Calculated outward shift of the neighbours and defect formation energy of point defects in crystals that contain selenium

Data: outward shift of the neighbours and defect formation energy of 14 point defects in crystals that contain selenium, each value calculated in VASP with PBE+D3(BJ).

| crystal | crystal structure | defect | mean outward shift of neighbours (Å) | defect formation energy (eV) |
|---|---|---|---|---|
| Nb2SeS3 | P-6m2 | S vacancy (site 1 of 3), cell of 35 atoms | 0.209 | 2.675 |
| ZrHf2Se6 | P-3m1 | Hf-on-Zr antisite, cell of 36 atoms | −0.017 | 0.016 |
| GaIn3Se4 | P3m1 | Se vacancy (site 1 of 4), cell of 31 atoms | −0.266 | 2.175 |
| GeSeS | P3m1 | S-on-Se antisite (site 1 of 2), cell of 24 atoms | −0.025 | −0.342 |
| W2TeSe3 | P3m1 | Te vacancy, cell of 23 atoms | −0.119 | 2.197 |
| HfTiSe2S2 | Pm | Se-on-S antisite (next to 2 Hf and 1 Ti), cell of 24 atoms | 0.029 | 0.551 |
| Pt2Se3S | Cm | S-on-Pt antisite (next to 2 S and 4 Se), cell of 36 atoms | 0.134 | 1.661 |
| InSe | P-6m2 | In vacancy (site 2 of 2), cell of 31 atoms | −0.746 | 2.425 |
| TaMoSe4 | P-6m2 | Mo-on-Ta antisite, −0.75% biaxial strain in the (0001) plane, cell of 24 atoms | −0.029 | 0.267 |
| Sn2SeS3 | P3m1 | S-on-Se antisite (site 1 of 2), cell of 36 atoms | −0.029 | −0.315 |
| ZrSe3 | P2_1/m | Se vacancy (site 2 of 3), cell of 31 atoms | −1.095 | −0.683 |
| W3MoSe2S6 | Cm | S-on-Se antisite (next to 3 W), cell of 36 atoms | −0.007 | −0.596 |
| BiSb3Te4Se2 | Cm | Se vacancy (next to 1 Bi and 5 Sb), cell of 29 atoms | −0.109 | 2.002 |
| ZrHf3Se8 | P2/m | Hf vacancy (site 1 of 3), cell of 23 atoms | −0.058 | 7.134 |

- The largest outward shift of the neighbours belongs to the S vacancy in Nb2SeS3 (0.209 Å), the smallest outward shift of the neighbours to the Se vacancy in ZrSe3 (−1.095 Å).
- For these crystals, the defect formation energy gives no clear indication of the outward shift of the neighbours.
- For the 6 crystals that contain sulfur, the outward shift of the neighbours averages 0.052 Å, compared with −0.305 Å for all others.